**Work function and density of states near the Fermi level of films with (11-20) faces**

Here we look at 6 films with (11-20) faces. Their work function and density of states near the Fermi level were calculated with BLYP in SIESTA 5.4.2 and are given in the table. The calculations start from structures that had already been relaxed with PBE.

```
crystal,crystal structure,film,work function (eV),DOS within 0.2 eV of the Fermi level (states/eV per atom)
Cr2SbAs(11-20),P-6m2,7.6 Å,4.3,0.61
TaVC2(11-20),R-3m,4.6 Å,3.6,0.62
TaS(11-20),WC type,6.5 Å,3.4,0.69
NbWCN(11-20),P3m1,4.4 Å,3.5,0.85
TiCu(11-20),WC type,8.1 Å,2.5,1.21
PtRh(11-20),R-3m,9.7 Å,4.6,1.93
```

Of the crystals in the table, PtRh(11-20) has the highest density of states near the Fermi level, at 1.93 states/eV per atom, and Cr2SbAs(11-20) has the lowest density of states near the Fermi level, at 0.61 states/eV per atom. Sorting by density of states near the Fermi level leaves the work function without a clear pattern.